The table lists refractive index at 193 nm and reflectance at 589 nm for 12 crystals of space group I-42m. We compute all values with r2SCAN (shifted to the HSE06 gap) in VASP.

<table>
<tr><th>crystal</th><th>refractive index at 193 nm</th><th>reflectance at 589 nm (%)</th></tr>
<tr><td>ZnIn2SnSb4</td><td>0.9</td><td>42.2</td></tr>
<tr><td>ZnBeSn2As4</td><td>1.5</td><td>37.1</td></tr>
<tr><td>CdCu2GeSe4</td><td>2.1</td><td>33.4</td></tr>
<tr><td>ZnCu2GeSe4</td><td>2.4</td><td>31.1</td></tr>
<tr><td>ZnBeSi2As4</td><td>1.9</td><td>31.0</td></tr>
<tr><td>Cu2HgGeS4</td><td>2.2</td><td>27.3</td></tr>
<tr><td>CdCu2SiSe4</td><td>2.3</td><td>24.9</td></tr>
<tr><td>ZnCu2GeS4</td><td>2.6</td><td>24.7</td></tr>
<tr><td>GaInCu2S4</td><td>2.5</td><td>22.4</td></tr>
<tr><td>GaInAg2S4</td><td>2.4</td><td>19.9</td></tr>
<tr><td>Li2GaInS4</td><td>2.6</td><td>14.7</td></tr>
<tr><td>Zr3HfO8</td><td>3.0</td><td>13.7</td></tr>
</table>

We see a general tendency for a higher reflectance at 589 nm to go with a lower refractive index at 193 nm. Compare ZnCu2GeSe4 with Cu2HgGeS4: the reflectance at 589 nm of ZnCu2GeSe4 is higher (31.1 % against 27.3 %), and still its refractive index at 193 nm is higher, at 2.4 against 2.2. Among these crystals, Zr3HfO8 shows the highest refractive index at 193 nm (3.0), while ZnIn2SnSb4 shows the lowest (0.9).